The table holds 12 crystals that contain niobium. It lists their maximum zone-centre phonon frequency without LO shift, minimum optical phonon frequency and density of states near the Fermi level. The unnamed code was used to compute these with PBEsol.

| crystal | max. phonon at Γ, no LO shift (cm⁻¹) | min. optical phonon at Γ (cm⁻¹) | DOS within 0.2 eV of the Fermi level (states/eV per atom) |
|---|---|---|---|
| Nb7Mo (I4/mmm) | 232.9 | 112 | 1.3 |
| ZrTaNb2N4 (P-6m2) | 656.4 | 102 | 0.2 |
| Ta3Nb2 (I4/mmm) | 196.3 | 63 | 1.5 |
| NbSi3N4 (Pm-3m) | 541.2 | -322 | 0.4 |
| TaNb3 (Fm-3m) | 210.3 | 144 | 1.4 |
| HfNbN2 (Pmm2) | 550.6 | 164 | 0.5 |
| Ta2NbSi2Ge4 (C222) | 372.8 | 94 | 0.4 |
| HfNbMo2 (P2/m) | 229.8 | 120 | 1.1 |
| TaNb4Mo5 (P4/mmm) | 259.7 | 50 | 0.6 |
| TiNbMo2N4 (P3m1) | 627.1 | 133 | 0.4 |
| NbW2Mo (Pmmm) | 273.8 | 155 | 0.4 |
| TaNbN2 (Cm) | 610.0 | 169 | 0.3 |

Of all crystals here, ZrTaNb2N4 has the highest maximum zone-centre phonon frequency without LO shift. Its value is 656.4 cm⁻¹. The lowest maximum zone-centre phonon frequency without LO shift is that of Ta3Nb2, at 196.3 cm⁻¹. Crystals with a higher maximum zone-centre phonon frequency without LO shift mostly have a lower density of states near the Fermi level. This is a tendency, not a strict rule. An exception: HfNbN2 has a maximum zone-centre phonon frequency without LO shift of 550.6 cm⁻¹, above the 273.8 cm⁻¹ of NbW2Mo. Its density of states near the Fermi level, 0.5 states/eV per atom, is higher than the 0.4 states/eV per atom of NbW2Mo. Consider the 5 crystals that contain nitrogen. On average their maximum zone-centre phonon frequency without LO shift is 597.1 cm⁻¹. The other crystals average 253.7 cm⁻¹. The table lists imaginary phonon frequencies as negative numbers. Any imaginary frequency means the structure is unstable as given. Not all of these crystals are known to be makeable. Calculations like these cannot decide that. Some exist only on paper.